Density, mean nearest-neighbour distance, bulk modulus and Young's modulus in a set of crystals that contain nitrogen

Using MACE at the MACE-MPA-0 level, I obtained the density, mean nearest-neighbour distance, bulk modulus and Young's modulus for 17 crystals that contain nitrogen, as tabulated below.

```
crystal            density (g/cm³)  mean nearest-neighbour distance (Å)  bulk modulus (GPa)  Young's modulus (GPa)
GaInB2N4 (Pm)                  5.0                                 1.63                 138                    140
Al5InN6 (P31m)                 4.0                                 1.92                 176                    251
AlGa2In2N5 (Imm2)              6.0                                 1.98                 143                    189
Fe3NiN (Pm-3m)                 7.6                                 2.03                 207                    243
Sc2AlGa3P3N3 (Cm)              3.9                                 2.07                  86                     93
Al4In2As3N3 (Cm)               4.7                                 2.09                  94                     94
Ti5NbN6 (C2/m)                 5.9                                 2.10                 256                    376
Nb2Mo4N3 (C2/m)                8.9                                 2.10                 270                    193
Nb2V2CN3 (Imm2)                7.0                                 2.12                 309                    285
Al3In2N5 (R-3m)                6.2                                 2.14                 226                    327
TiMo2N3 (P-6m2)                7.8                                 2.16                 364                    452
Ta6CN2 (P312)                 15.1                                 2.17                 295                    293
ZrHfTi2N4 (Cccm)               8.1                                 2.18                 256                    338
NbMo3C2N2 (P3m1)               8.6                                 2.18                 378                    400
Zr2VN3 (Immm)                  6.8                                 2.20                 223                    291
ZrHfN2 (P4/mmm)               10.4                                 2.28                 267                    323
YScN2 (I4_1/amd)               5.1                                 2.30                 187                    315
```

I find the highest density for Ta6CN2 and the lowest for Sc2AlGa3P3N3, at 15.1 g/cm³ and 3.9 g/cm³ respectively. A higher density mostly goes along with a higher bulk modulus in this set. An exception is found for ZrHfN2 and TiMo2N3: the density of ZrHfN2 is higher (10.4 g/cm³ against 7.8 g/cm³), yet its bulk modulus is lower (267 GPa against 364 GPa). Averaged over the 3 crystals that contain carbon, the density is 10.2 g/cm³. The remaining crystals average 6.5 g/cm³.